Calculated gap between filled and empty levels, distance to the site's neighbours and change in volume per atom of nickel-doped crystals

For 9 nickel-doped crystals, the gap between filled and empty levels, distance to the site's neighbours and change in volume per atom were calculated with r2SCAN+rVV10, using the unnamed code. The results are given in the table below.

```
crystal,crystal structure,defect,gap between filled and empty levels (eV),mean distance to neighbours (Å),change in volume (%)
HfSe2,CdI2 type,"Ni-doped, cell of 54 atoms",0.3,2.474,-0.9
BaSi2,Pnma,"Ni-doped, cell of 24 atoms",0.0,2.378,-1.4
Cu2ZnSnS4,I-4,"Ni-doped, cell of 32 atoms",0.0,2.241,-1.0
ZnSnP2,I-42d,"Ni-doped, cell of 40 atoms",0.0,2.231,-2.3
CuPN2,I-42d,"Ni-doped, cell of 64 atoms",1.3,2.067,-0.1
Al2O3,R-3c,"Ni-doped, cell of 70 atoms",0.5,1.978,0.4
GaN,wurtzite,"Ni-doped, cell of 36 atoms",1.1,1.939,-0.2
SiN2,Pa-3,"Ni-doped, cell of 48 atoms",2.1,1.921,0.3
SrTiO3,cubic perovskite,"Ni-doped, cell of 40 atoms",0.6,1.893,-1.6
```

Of the crystals in the table, Ni-doped HfSe2 has the largest distance to the site's neighbours, at 2.474 Å, and Ni-doped SrTiO3 has the smallest, at 1.893 Å. The distance to the site's neighbours and the gap between filled and empty levels mostly move in opposite directions. A crystal with a larger distance to the site's neighbours usually has a smaller gap between filled and empty levels. Compare Ni-doped HfSe2 and Ni-doped Cu2ZnSnS4: the distance to the site's neighbours is larger for Ni-doped HfSe2 (2.474 Å as opposed to 2.241 Å), yet the gap between filled and empty levels of Ni-doped HfSe2 is larger, at 0.3 eV against 0.0 eV. The distance to the site's neighbours of Ni-doped GaN (1.939 Å) is close to that of Ni-doped SiN2 (1.921 Å), but the gap between filled and empty levels is clearly different, at 1.1 eV against 2.1 eV.